# Calculated shear modulus and heat capacity at 300 K in crystals of space group P6/mmm that contain boron

The table lists shear modulus and heat capacity at 300 K for 10 crystals of space group P6/mmm that contain boron. All values were calculated with PBEsol in VASP.

```
crystal   shear modulus (GPa)  isobaric heat capacity at 300 K (J/(K·mol of atoms))
YRu3B2                 114.93                                                  21.6
HfAl3B8                121.18                                                  16.4
LuYCo6B4               134.39                                                  21.1
LuCo3B2                137.80                                                  21.1
Mg3ScB8                144.69                                                  16.1
ZrB2                   242.75                                                  16.1
Hf3NbB8                242.98                                                  16.2
ScHf3B8                253.69                                                  16.0
HfB2                   257.48                                                  16.1
TiB2                   269.63                                                  14.6
```

Of the crystals in the table, TiB2 has the highest shear modulus, at 269.63 GPa. The lowest shear modulus belongs to YRu3B2, at 114.93 GPa. In most pairs of crystals, the one with the higher shear modulus has the lower heat capacity at 300 K. Compare Hf3NbB8 with Mg3ScB8. The shear modulus of Hf3NbB8 is higher: 242.98 GPa against 144.69 GPa. The heat capacity at 300 K of Hf3NbB8 is higher: 16.2 J/(K·mol of atoms) against 16.1 J/(K·mol of atoms). The series TiB2 269.63 GPa, ZrB2 242.75 GPa, HfB2 257.48 GPa differs in one element only, taken from one group. The shear modulus shows no steady trend along it.